## Copper-doped crystals: distance to the site's neighbours, maximum atomic spin moment, gap between filled and empty levels and change in volume per atom

The table lists distance to the site's neighbours, maximum atomic spin moment, gap between filled and empty levels and change in volume per atom for 11 copper-doped crystals. All values were calculated with r2SCAN+rVV10 in the unnamed code.

```
crystal,crystal structure,defect,mean distance to neighbours (Å),max. spin moment of an atom (μB),gap between filled and empty levels (eV),change in volume (%)
SnS2,CdI2 type,"Cu-doped, cell of 27 atoms",2.4175,0.3,0.00,-2.8
SnSe2,CdI2 type,"Cu-doped, cell of 27 atoms",2.5471,0.3,0.00,-1.9
Sb2S3,Pnma,"Cu-doped, cell of 40 atoms",2.4003,0.5,0.00,-1.0
BiFeO3,R3c,"Cu-doped, cell of 40 atoms",2.0182,3.9,0.73,-0.9
SnPb3O4,I4mm,"Cu-doped, cell of 32 atoms",1.9368,0.6,1.15,-0.5
Nb2O5,C2/c,"Cu-doped, cell of 42 atoms",1.9658,1.1,0.61,-0.5
HfSiO4,I4_1/amd,"Cu-doped, cell of 48 atoms",2.2217,1.1,0.00,-0.5
Mg2ZnSe2S,Cmc2_1,"Cu-doped, cell of 48 atoms",2.3599,0.4,0.12,-0.2
ZnMoO4,P2/c,"Cu-doped, cell of 24 atoms",2.0666,0.7,0.52,-0.2
La2MgMnO6,R-3,"Cu-doped, cell of 40 atoms",2.0172,2.6,0.00,0.0
Ge3N4,P6_3/m,"Cu-doped, cell of 42 atoms",1.8798,0.9,0.17,0.6
```

For Cu-doped BiFeO3 and Cu-doped La2MgMnO6, the distance to the site's neighbours is close (2.0182 Å, 2.0172 Å). The gap between filled and empty levels is 0.73 eV for Cu-doped BiFeO3 and 0.00 eV for Cu-doped La2MgMnO6. A larger distance to the site's neighbours mostly goes with a smaller gap between filled and empty levels in this table.

An example that breaks the trend is Cu-doped BiFeO3, whose distance to the site's neighbours of 2.0182 Å is larger than the 1.8798 Å of Cu-doped Ge3N4, but whose gap between filled and empty levels of 0.73 eV is larger than the 0.17 eV of Cu-doped Ge3N4. Cu-doped Mg2ZnSe2S against Cu-doped La2MgMnO6 is likewise an exception. Distance to the site's neighbours: 2.3599 Å for Cu-doped Mg2ZnSe2S, 2.0172 Å for Cu-doped La2MgMnO6. Gap between filled and empty levels: 0.12 eV for Cu-doped Mg2ZnSe2S, 0.00 eV for Cu-doped La2MgMnO6. So Cu-doped Mg2ZnSe2S has the larger distance to the site's neighbours but the larger gap between filled and empty levels. Split the table by whether the crystals contain oxygen. The 6 that do have a mean gap between filled and empty levels of 0.50 eV. The others average 0.06 eV.